Films with (11-20) faces: calculated net spin moment per atom, work function and surface energy

The table lists the net spin moment per atom, work function and surface energy of 8 films with (11-20) faces, calculated with PBEsol in GPAW 26.7.0.

\begin{tabular}{lrrrrr}
\hline
crystal & crystal structure & film & net moment per atom (μB) & work function (eV) & surface energy (J/m²) \\
\hline
Mn2SeS(11-20) & P3m1 & 6.0 Å & 2.2 & 4.9 & 0.43 \\
TiCrSe2(11-20) & P-3m1 & 3.6 Å & 0.9 & 4.3 & 0.51 \\
MnSb(11-20) & NiAs type & 8.0 Å & 1.6 & 4.4 & 1.17 \\
CoAg(11-20) & WC type & 4.0 Å & 0.9 & 4.5 & 1.50 \\
HfVN2(11-20) & P-6m2 & 8.9 Å & 0.2 & 2.9 & 1.66 \\
AlCoRh(11-20) & P3m1 & 6.7 Å & 0.5 & 4.4 & 2.17 \\
Mn2Co2SiGe(11-20) & P-6m2 & 6.0 Å & 1.1 & 4.8 & 2.18 \\
CoPt(11-20) & R-3m & 6.7 Å & 1.2 & 4.9 & 2.40 \\
\hline
\end{tabular}

Where the work function is larger, the net spin moment per atom is usually larger too. Compared with MnSb(11-20), Mn2Co2SiGe(11-20) has a larger work function (4.8 eV against 4.4 eV) but a smaller net spin moment per atom (1.1 μB against 1.6 μB), contrary to the trend.